Point defects in crystals that contain oxygen: outward shift of the neighbours, maximum gap near the Fermi level, maximum shift of a host atom and defect formation energy

Calculations with r2SCAN+D3(BJ) in the unnamed code were carried out for 11 point defects in crystals that contain oxygen. The table lists the resulting outward shift of the neighbours, maximum gap near the Fermi level, maximum shift of a host atom and defect formation energy.

```
crystal	crystal structure	defect	mean outward shift of neighbours (Å)	max. gap near the Fermi level (eV)	max. shift of a host atom (Å)	defect formation energy (eV)
AlIn2Cu3O6	C2/m	Al-on-Cu antisite (4-fold site), cell of 36 atoms	-0.09	0.534	0.443	-0.6
MgSnO2	Pm	Mg vacancy (site 1 of 3), cell of 23 atoms	0.33	1.245	1.062	5.4
Ca2PtO4	Pbam	O vacancy (next to 4 Ca and 1 Pt), cell of 27 atoms	-0.01	1.246	0.239	3.9
SnPbO3	Cmcm	Sn vacancy, cell of 29 atoms	0.29	1.737	1.266	8.1
GeO2	P4_2/mnm	Ge vacancy, cell of 47 atoms	0.07	2.279	0.100	13.0
AgCNO	Cmcm	N-on-C antisite, cell of 32 atoms	-0.56	2.335	0.764	1.3
La3SO3	R-3	S vacancy, cell of 27 atoms	-0.01	2.632	0.024	5.6
LiTaO3	R3c	O vacancy, cell of 39 atoms	0.02	3.202	0.109	7.0
K3NbO8	I-42m	O vacancy (5-fold site), cell of 23 atoms	-0.62	3.244	0.618	-0.1
La5YO9	Cm	La vacancy (site 1 of 5), cell of 44 atoms	0.27	3.943	0.968	13.7
RbBe2BO3F2	R32	Be vacancy, cell of 35 atoms	0.08	5.983	0.344	10.9
```

Crystals with a higher defect formation energy generally had a larger outward shift of the neighbours as well. The trend did not hold for the Ge vacancy in GeO2 compared with the Mg vacancy in MgSnO2. Although the Ge vacancy in GeO2 had the higher defect formation energy (13.0 eV versus 5.4 eV), its outward shift of the neighbours (0.07 Å) was smaller than that of the Mg vacancy in MgSnO2 (0.33 Å). The outward shift of the neighbours was largest for the Mg vacancy in MgSnO2 (0.33 Å) and smallest for the O vacancy in K3NbO8 (-0.62 Å). Defect energies were computed for neutral defects, with atoms exchanged against the pure elements.